The table collects calculated density of states near the Fermi level, change in volume per atom and distance to the site's neighbours for 8 point defects in crystals that contain tellurium. The method was PBEsol, and the program GPAW.

\begin{tabular}{lrrrrr}
\hline
crystal & crystal structure & defect & DOS within 0.4 eV of the Fermi level (states/eV per atom) & change in volume (\%) & mean distance to neighbours (Å) \\
\hline
TlCu2Te2 & I4/mmm & 25\% Ni & 0.44 & -2.4 & 2.626 \\
CdPbTe2 & R-3m & 14.3\% Al & 0.18 & -2.2 & 2.896 \\
TaTeF2 & P4/mmm & As-doped, cell of 32 atoms & 0.50 & -1.0 & 2.462 \\
InAuTe2 & R3m & Pt-doped, cell of 28 atoms & 0.22 & -1.0 & 2.579 \\
GaIn2Te2Se & P3m1 & Ge-doped, cell of 24 atoms & 0.42 & 0.2 & 2.889 \\
CuBiTeO & P4/nmm & Pt-doped, cell of 32 atoms & 0.18 & 0.6 & 2.730 \\
FeTe2 & Pnnm & 25\% Co & 0.53 & 0.9 & 2.540 \\
Fe2TeO6 & P4\_2/mnm & 8.33\% P & 0.54 & 12.7 & 2.179 \\
\hline
\end{tabular}

- As a rule, though not always, the crystals whose distance to the site's neighbours is larger are those whose density of states near the Fermi level is lower.
- An exception is TlCu2Te2 with 25% Ni: its distance to the site's neighbours is larger than that of Pt-doped InAuTe2 (2.626 Å against 2.579 Å), yet its density of states near the Fermi level is higher (0.44 states/eV per atom against 0.22 states/eV per atom).
- Compare CdPbTe2 with 14.3% Al and Ge-doped GaIn2Te2Se. Their distance to the site's neighbours is almost equal, at 2.896 Å and 2.889 Å, whereas the density of states near the Fermi level is 0.18 states/eV per atom for the one and 0.42 states/eV per atom for the other.